For 12 films that contain nickel, surface energy and maximum atomic spin moment were calculated with PBE, using Quantum ESPRESSO 7.5.

```
crystal        crystal structure    film  surface energy (J/m²)  max. spin moment of an atom (μB)
NiO(001)               rock salt   4.2 Å                  0.512                             1.347
MnNi2Ge2(001)               Cmcm  14.9 Å                  0.863                             3.355
Mn2ZnNi(110)              P4/mmm   8.3 Å                  1.503                             3.612
GaNi3(111)            Cu3Au type   8.3 Å                  1.603                             0.331
Ni3Pd(111)            Cu3Au type   4.2 Å                  1.676                             0.812
MgNiO2(11-20)               R-3m   6.0 Å                  1.775                             1.471
MnAlNi(11-20)           P6_3/mmc   4.1 Å                  1.820                             3.326
CoNiCuIr(110)               Pmm2   8.5 Å                  1.873                             1.860
Fe2NiPt(110)                Pmmm   8.6 Å                  1.881                             2.970
Ni2Cu(11-20)           CdI2 type   3.8 Å                  2.045                             0.757
CoNiCu(010)                 Imm2   5.4 Å                  2.092                             1.947
Fe3Co2Ni(010)               Cmmm  11.7 Å                  2.302                             2.950
```

Sorting by the maximum atomic spin moment leaves the surface energy without a clear pattern. Mean maximum atomic spin moment: 3.431 μB for the 3 crystals that contain manganese, 1.605 μB for the rest.